### Crystals that contain lead: density, elastic constant C44 and formation energy

We calculate the density, elastic constant C44 and formation energy of 6 crystals that contain lead with vdW-DF-C09 in SIESTA and collect the values in the table below.

| crystal | structure | density (g/cm³) | C44 (GPa) | formation energy (eV/atom) |
|---|---|---|---|---|
| Sr2PbO4 | I4/mmm | 6.429 | 47.74 | -2.2125 |
| BaPbO3 | cubic perovskite | 8.045 | 54.06 | -2.0049 |
| SnPbO2 | P4/nmm | 7.800 | 20.24 | -1.2950 |
| CdPbSeS | R3m | 7.363 | 29.60 | -0.6084 |
| Ag2PbS2 | P-3m1 | 7.509 | 32.55 | -0.3703 |
| PdPb2 | I4/mmm | 12.062 | 7.45 | -0.1417 |

BaPbO3 has the highest elastic constant C44 in the table, 54.06 GPa, and PdPb2 the lowest, 7.45 GPa. The formation energy and the elastic constant C44 largely move in opposite directions. Ag2PbS2 breaks the pattern relative to SnPbO2. Its formation energy is higher (-0.3703 eV/atom against -1.2950 eV/atom), and still its elastic constant C44 is higher (32.55 GPa against 20.24 GPa).